# Crystals that contain gold and their calculated densities of states near the Fermi level

We calculated the densities of states near the Fermi level of 11 crystals that contain gold with LDA, using Quantum ESPRESSO 7.5, and the results are collected in the following table. All structures used here were relaxed beforehand with PBE. Only the mean atomic mass is taken directly from the formula rather than from the calculations.

| crystal | structure | DOS within 0.2 eV of the Fermi level (states/eV per atom) | mean atomic mass (u) |
|---|---|---|---|
| Cu2Au2TeSe | Amm2 | 0.11 | 121.27 |
| Cu3Au2PdSn2 | Pm | 0.29 | 116.05 |
| InAu2 | P6_3/mmc | 0.30 | 169.59 |
| Au7Pd | Fm-3m | 0.30 | 185.65 |
| CuAu | P4/mmm | 0.32 | 130.26 |
| CuAu | CsCl type | 0.32 | 130.26 |
| CoAuSi2 | Pmc2_1 | 0.33 | 78.02 |
| CuAuSn2 | P-6m2 | 0.36 | 124.48 |
| NiAuSn2 | P-6m2 | 0.43 | 123.27 |
| InAuSn3 | Cc | 0.43 | 133.58 |
| In3AuSn | Cm | 0.48 | 132.03 |

No clear relation between the density of states near the Fermi level and the mean atomic mass is apparent in these data. Separating the 5 crystals that contain tin from the others gives mean values of the density of states near the Fermi level of 0.40 states/eV per atom and 0.28 states/eV per atom, respectively.